Survey of change in volume per atom, distance to the site's neighbours and gap between filled and empty levels across calcium-doped crystals

The 6 calcium-doped crystals considered here were each calculated with r2SCAN+D3(BJ)-ATM, using the unnamed plane-wave code, and their change in volume per atom, distance to the site's neighbours and gap between filled and empty levels are collected in the table.

| crystal | crystal structure | defect | change in volume (%) | mean distance to neighbours (Å) | gap between filled and empty levels (eV) |
|---|---|---|---|---|---|
| MgO2 | Pa-3 | Ca-doped, cell of 48 atoms | 2.25 | 2.2738 | 4.6 |
| LaY3O6 | P3m1 | Ca-doped, cell of 40 atoms | 0.43 | 2.3084 | 0.1 |
| SrSiO3 | cubic perovskite | Ca-doped, cell of 40 atoms | −0.86 | 2.5463 | 4.0 |
| Cu2ZnSnS4 | I-4 | Ca-doped, cell of 32 atoms | 1.31 | 2.6355 | 0.0 |
| ScPtSb | half-Heusler | Ca-doped, cell of 48 atoms | 0.75 | 2.8712 | 0.0 |
| Bi2Se3 | R-3m | Ca-doped, cell of 35 atoms | −1.13 | 2.9568 | 0.0 |

The 3 crystals that contain oxygen have a mean gap between filled and empty levels of 2.9 eV, compared with 0.0 eV for the remaining ones. Crystals with a larger gap between filled and empty levels tend to have a smaller distance to the site's neighbours, although the trend is not without exceptions. One departure from the trend concerns Ca-doped SrSiO3 and Ca-doped LaY3O6. With 4.0 eV against 0.1 eV, Ca-doped SrSiO3 has the larger gap between filled and empty levels, but its distance to the site's neighbours (2.5463 Å) is larger than that of Ca-doped LaY3O6 (2.3084 Å).